The table lists the elastic constant C44, bulk modulus, elastic constant C11 and Young's modulus of 15 crystals of four elements. All values were calculated with MACE-MPA-0 in MACE.

| crystal | C44 (GPa) | bulk modulus (GPa) | C11 (GPa) | Young's modulus (GPa) |
|---|---|---|---|---|
| LiGaAsI (R3m) | 10.6 | 31.0 | 64.7 | 38.6 |
| Ba3ZnP2Se (P4/mmm) | 12.4 | 38.7 | 64.9 | 48.1 |
| Y2AgAuO4 (P-6m2) | 13.2 | 105.1 | 158.4 | 83.3 |
| GaAuGeTe4 (I-4) | 18.3 | 26.9 | 36.4 | 34.1 |
| AlGa3Cu4O8 (P-3m1) | 32.0 | 142.6 | 214.6 | 154.5 |
| Sr3BAsO3 (P6_3/mmc) | 32.7 | 58.4 | 131.1 | 97.1 |
| YAlIn2N4 (I-4) | 64.2 | 124.9 | 170.1 | 126.5 |
| Sr2ScRuO6 (Fm-3m) | 64.7 | 149.5 | 277.9 | 194.8 |
| La2Si3N4O3 (P-42_1m) | 70.8 | 158.1 | 285.5 | 208.4 |
| Al7Rh3WMo (P312) | 72.4 | 158.6 | 236.9 | 173.0 |
| La2CrNiO6 (Fm-3m) | 81.1 | 190.8 | 274.1 | 194.4 |
| RbLaHf2O6 (P4/mmm) | 83.5 | 170.9 | 304.1 | 237.6 |
| AlCoCuRu (F-43m) | 112.1 | 178.2 | 221.9 | 182.6 |
| YZrCo6B4 (P6/mmm) | 144.5 | 222.8 | 366.6 | 300.8 |
| Zr2HfNb2O10 (R-3m) | 151.6 | 257.6 | 377.4 | 241.3 |

At one end of the Young's modulus column stands YZrCo6B4 with 300.8 GPa. At the other end stands GaAuGeTe4 with 34.1 GPa. The Young's modulus mostly follows the elastic constant C11. A higher elastic constant C11 usually comes with a higher Young's modulus. Not every crystal fits. Y2AgAuO4 has the higher elastic constant C11 (158.4 GPa, against 131.1 GPa for Sr3BAsO3) but the lower Young's modulus (83.3 GPa, against 97.1 GPa). The mean Young's modulus is 75.7 GPa for the 3 crystals that contain gallium and 174.0 GPa for all others.